Below are 16 crystals that contain nickel with their density and volume per atom. The values come from calculations with LDA, run in SIESTA 5.4.2.

| crystal | density (g/cm³) | volume per atom (Å³) |
|---|---|---|
| Al2Ni (antifluorite) | 4.288 | 14.5 |
| LiNiP (Pnma) | 4.520 | 11.8 |
| Li4Co3NiO8 (R-3m) | 5.257 | 7.7 |
| Y3Al3Ni2Pd (P-6) | 5.978 | 17.6 |
| NiRhAs2Se6 (C2) | 6.162 | 21.2 |
| Al6Ni5Rh (P4/mmm) | 6.631 | 11.7 |
| Co3NiSi4 (R3) | 6.908 | 10.5 |
| NiAs2 (Pnnm) | 7.284 | 15.8 |
| CoNiSiGe (P4mm) | 7.828 | 11.6 |
| FeNi (CsCl type) | 8.893 | 10.7 |
| HfFeNiSi2 (Cccm) | 8.998 | 12.9 |
| Zn2NiCu (P4/mmm) | 9.259 | 11.3 |
| Ni4CuAgSb2 (P4/mmm) | 10.093 | 13.4 |
| GaNi2Bi (Pmc2_1) | 10.585 | 15.5 |
| Ni3Ru (Pmmn) | 10.626 | 10.8 |
| NiAg4 (I4/m) | 10.910 | 14.9 |

No clear tendency connects the volume per atom with the density in these crystals. To get the density, divide the mean atomic mass in u by the volume per atom in Å³. Then multiply by 1.6605. The result is in g/cm³.

Some of these crystals exist only on paper. Calculations of this kind do not show which ones can be made.